# Results for point defects in crystals that contain nitrogen: change in volume per atom and distance to the site's neighbours

For 15 point defects in crystals that contain nitrogen, the change in volume per atom and distance to the site's neighbours were calculated with PBE using VASP 6.6.1, and the results are given below.

\begin{tabular}{lrrrr}
\hline
crystal & crystal structure & defect & change in volume (\%) & mean distance to neighbours (Å) \\
\hline
ZrHfCN & R3m & 25\% Bi & 4.653 & 2.47 \\
InAlN2 & P3m1 & Se-doped, cell of 36 atoms & 4.087 & 2.58 \\
Li2CN2 & I4/mmm & S-doped, cell of 45 atoms & 4.057 & 1.62 \\
Si2GeN4 & Pm & 8.33\% Sb & 3.100 & 2.07 \\
Sc3Al2N5 & R-3m & 25\% Mg & 2.340 & 2.25 \\
Hf2CN & C2 & S-doped, cell of 36 atoms & 2.156 & 2.47 \\
Hf3Ge3N8 & R3 & 6.25\% C & 1.233 & 2.08 \\
AlIn2N3 & P3m1 & O-doped, cell of 36 atoms & 0.900 & 2.19 \\
SrAgN & P4\_2/mmc & O-doped, cell of 24 atoms & 0.752 & 2.11 \\
BN & I-4m2 & O-doped, −2\% biaxial strain in the (001) plane, cell of 32 atoms & 0.591 & 1.65 \\
Ti5SiN8 & I-4 & Ga-doped, cell of 28 atoms & 0.051 & 1.94 \\
Zr3TiN4 & Pm-3m & W-doped, cell of 32 atoms & -0.031 & 2.31 \\
Zr2HfTiN4 & R3m & 25\% Ta & -1.581 & 2.20 \\
Sc4In3N7 & R-3m & 25\% Ti & -2.774 & 2.20 \\
YScN2 & C2/m & 25\% Ti & -5.492 & 2.23 \\
\hline
\end{tabular}

The largest distance to the site's neighbours in the table belongs to Se-doped InAlN2 (2.58 Å), the smallest to S-doped Li2CN2 (1.62 Å). The data give no sign of a clear connection between change in volume per atom and distance to the site's neighbours.